Listed below are 8 crystals of three elements, each with its density, density of states near the Fermi level, maximum atomic spin moment and volume per atom as calculated with r2SCAN in VASP.

```json
[
  {"crystal": "TiAl3N4 (P-43m)", "density (g/cm³)": 3.50, "DOS within 0.2 eV of the Fermi level (states/eV per atom)": 0.487, "max. spin moment of an atom (μB)": 0.56, "volume per atom (Å³)": 10.95},
  {"crystal": "ZrGaCo2 (Heusler)", "density (g/cm³)": 8.46, "DOS within 0.2 eV of the Fermi level (states/eV per atom)": 0.354, "max. spin moment of an atom (μB)": 0.77, "volume per atom (Å³)": 13.68},
  {"crystal": "LaTiO3 (P3m1)", "density (g/cm³)": 5.89, "DOS within 0.2 eV of the Fermi level (states/eV per atom)": 0.412, "max. spin moment of an atom (μB)": 0.90, "volume per atom (Å³)": 13.24},
  {"crystal": "Fe3NiN (Pm-3m)", "density (g/cm³)": 7.43, "DOS within 0.2 eV of the Fermi level (states/eV per atom)": 0.717, "max. spin moment of an atom (μB)": 2.75, "volume per atom (Å³)": 10.74},
  {"crystal": "MnFe4Co3 (Cmmm)", "density (g/cm³)": 8.10, "DOS within 0.2 eV of the Fermi level (states/eV per atom)": 0.436, "max. spin moment of an atom (μB)": 3.21, "volume per atom (Å³)": 11.66},
  {"crystal": "Cr3NiPb4 (P-3m1)", "density (g/cm³)": 9.67, "DOS within 0.2 eV of the Fermi level (states/eV per atom)": 0.617, "max. spin moment of an atom (μB)": 3.84, "volume per atom (Å³)": 22.39},
  {"crystal": "MnNi2Hg (Heusler)", "density (g/cm³)": 11.19, "DOS within 0.2 eV of the Fermi level (states/eV per atom)": 0.366, "max. spin moment of an atom (μB)": 3.96, "volume per atom (Å³)": 13.83},
  {"crystal": "MnPtAs (half-Heusler)", "density (g/cm³)": 10.03, "DOS within 0.2 eV of the Fermi level (states/eV per atom)": 0.295, "max. spin moment of an atom (μB)": 4.06, "volume per atom (Å³)": 17.94}
]
```

Across the table, the maximum atomic spin moment is largest for MnPtAs (4.06 μB) and smallest for TiAl3N4 (0.56 μB). Broadly, the density and the maximum atomic spin moment move in the same direction: the higher the one, the larger the other, with some exceptions. For ZrGaCo2, the density of 8.46 g/cm³ exceeds the 7.43 g/cm³ of Fe3NiN, yet its maximum atomic spin moment is smaller, 0.77 μB against 2.75 μB, contrary to the trend.